This table gathers 13 films with (001) faces and gives the work function and mean nearest-neighbour distance of each, as PBEsol predicts them in VASP.

```
crystal            crystal structure                     film  work function (eV)  mean nearest-neighbour distance (Å)
Zr(001)                          fcc                    6.7 Å                 3.9                                 3.06
CaSi(001)                       Cmcm                    9.7 Å                 3.5                                 2.73
Pd(001)                          fcc                    9.7 Å                 5.2                                 2.72
AlAu2(001)                    I4/mmm                    8.8 Å                 4.8                                 2.71
IrMo(001)                       Pmma                   14.4 Å                 5.1                                 2.69
TaMo2(001)                      Cmcm                    4.5 Å                 4.5                                 2.60
MnAl2FeSn2(001)                P-4m2                    6.0 Å                 4.7                                 2.58
Mg3Al4Ga2Cu3(001)                  –  11 Å, Ga at the surface                 4.5                                 2.53
Co5Ni(001)                      P2/m                    6.0 Å                 5.2                                 2.42
CoPdSi2(001)                    P2_1                   13.8 Å                 4.9                                 2.33
NiAs2(001)                      C2/c                    7.9 Å                 4.8                                 2.33
NiSi(001)                          –   9 Å, Ni at the surface                 4.8                                 2.31
HfTa2C3(001)                  I4/mmm                   13.5 Å                 3.7                                 2.19
```

Knowing the work function of a crystal here tells us little about its mean nearest-neighbour distance.